### Computed volume per atom, density and formation energy of crystals of space group C222

For 12 crystals of space group C222, we calculated the volume per atom, density and formation energy with PBE, using VASP 6.6.1. The results are collected in the table. The column with the mean atomic mass was not calculated in the simulations but taken from the formula of each crystal.

| crystal | mean atomic mass (u) | volume per atom (Å³) | density (g/cm³) | formation energy (eV/atom) |
|---|---|---|---|---|
| Ga3Ge2BiSe8 | 85.37 | 24.437 | 5.80 | -0.228 |
| Hf2WMoSi8 | 71.79 | 14.939 | 7.98 | -0.395 |
| Cr2MoGe6 | 70.64 | 14.546 | 8.06 | 0.039 |
| W2MoSi6 | 70.24 | 13.594 | 8.58 | -0.337 |
| ZrHfW2O8 | 63.78 | 12.986 | 8.16 | -2.481 |
| Al8CoNiIr2 | 59.83 | 15.340 | 6.48 | -0.535 |
| Ga3Ge2BiS8 | 58.56 | 20.791 | 4.68 | -0.256 |
| Zr2WMoSi8 | 57.24 | 15.122 | 6.29 | -0.417 |
| Ti2WMoSi8 | 50.02 | 13.873 | 5.99 | -0.464 |
| Ti2CrSi6 | 35.14 | 13.408 | 4.35 | -0.460 |
| MgZn2O3 | 33.84 | 12.309 | 4.57 | -1.840 |
| ZrSi2O6 | 27.04 | 17.445 | 2.57 | -2.947 |

With 0.039 eV/atom, the formation energy of Cr2MoGe6 is the highest in this table. The formation energy of ZrSi2O6, -2.947 eV/atom, is the lowest. As a tendency, a crystal with a higher mean atomic mass also has a higher formation energy.

ZrHfW2O8 and Ti2CrSi6 go against this tendency. The mean atomic mass is 63.78 u for ZrHfW2O8 and 35.14 u for Ti2CrSi6, so it is higher for ZrHfW2O8, but the formation energy of ZrHfW2O8 is lower: -2.481 eV/atom compared with -0.460 eV/atom. A further exception appears when Hf2WMoSi8 is compared with Ga3Ge2BiS8. The mean atomic mass of Hf2WMoSi8 is higher, at 71.79 u versus 58.56 u, while the formation energy of Hf2WMoSi8 is lower, at -0.395 eV/atom versus -0.256 eV/atom. Among the crystals in the table, 3 contain oxygen. Their mean formation energy is -2.423 eV/atom, compared with -0.339 eV/atom for all others.

Whether all of these crystals can be made is not something these calculations can show. Some exist only as computed structures.